Calculated density of states near the Fermi level, surface energy, work function and mean nearest-neighbour distance of films that contain phosphorus

For 12 films that contain phosphorus, the density of states near the Fermi level, surface energy, work function and mean nearest-neighbour distance listed here come from calculations with PBEsol, carried out in VASP 6.6.1.

<table>
<tr><th>crystal</th><th>crystal structure</th><th>film</th><th>DOS within 0.2 eV of the Fermi level (states/eV per atom)</th><th>surface energy (J/m²)</th><th>work function (eV)</th><th>mean nearest-neighbour distance (Å)</th></tr>
<tr><td>BaFe2AsP(100)</td><td>I4mm</td><td>3.8 Å</td><td>0.781</td><td>1.4</td><td>4.27</td><td>2.42</td></tr>
<tr><td>AlGaSbP(11-20)</td><td>R3m</td><td>6.1 Å</td><td>0.241</td><td>0.7</td><td>4.78</td><td>2.42</td></tr>
<tr><td>GaSbP6(11-20)</td><td>R3m</td><td>10.9 Å</td><td>0.185</td><td>0.5</td><td>4.71</td><td>2.29</td></tr>
<tr><td>WP2(010)</td><td>Cmc2_1</td><td>11.1 Å</td><td>0.384</td><td>1.7</td><td>4.94</td><td>2.27</td></tr>
<tr><td>Ca2P(10-11)</td><td>R-3m</td><td>3.5 Å</td><td>0.755</td><td>0.6</td><td>2.99</td><td>2.71</td></tr>
<tr><td>WP(11-20)</td><td>WC type</td><td>11.2 Å</td><td>0.549</td><td>2.6</td><td>4.74</td><td>2.42</td></tr>
<tr><td>Fe2Ni2AsP(11-20)</td><td>R-3m</td><td>3.7 Å</td><td>0.625</td><td>1.5</td><td>4.63</td><td>2.21</td></tr>
<tr><td>CeRh2P2(100)</td><td>P4/nmm</td><td>4.1 Å</td><td>1.236</td><td>1.5</td><td>4.25</td><td>2.43</td></tr>
<tr><td>Mn2CoNiP2(100)</td><td>Pmn2_1</td><td>5.1 Å</td><td>0.726</td><td>2.3</td><td>4.66</td><td>2.22</td></tr>
<tr><td>TaNbAsP(010)</td><td>Imm2</td><td>10.2 Å</td><td>0.561</td><td>2.8</td><td>4.67</td><td>2.51</td></tr>
<tr><td>Nb6AsP5(010)</td><td>Imm2</td><td>15.0 Å</td><td>0.451</td><td>2.9</td><td>4.68</td><td>2.48</td></tr>
<tr><td>Nb2AsP(100)</td><td>Imm2</td><td>6.7 Å</td><td>0.661</td><td>2.6</td><td>4.65</td><td>2.47</td></tr>
</table>

At one end of the range stands WP2(010), whose work function of 4.94 eV is the largest here. At the other end is Ca2P(10-11), with 2.99 eV. Broadly speaking, a higher density of states near the Fermi level goes hand in hand with a smaller work function in this table. The trend does not always hold. WP2(010) has a higher density of states near the Fermi level than GaSbP6(11-20) (0.384 states/eV per atom against 0.185 states/eV per atom), yet its work function is larger: 4.94 eV compared with 4.71 eV.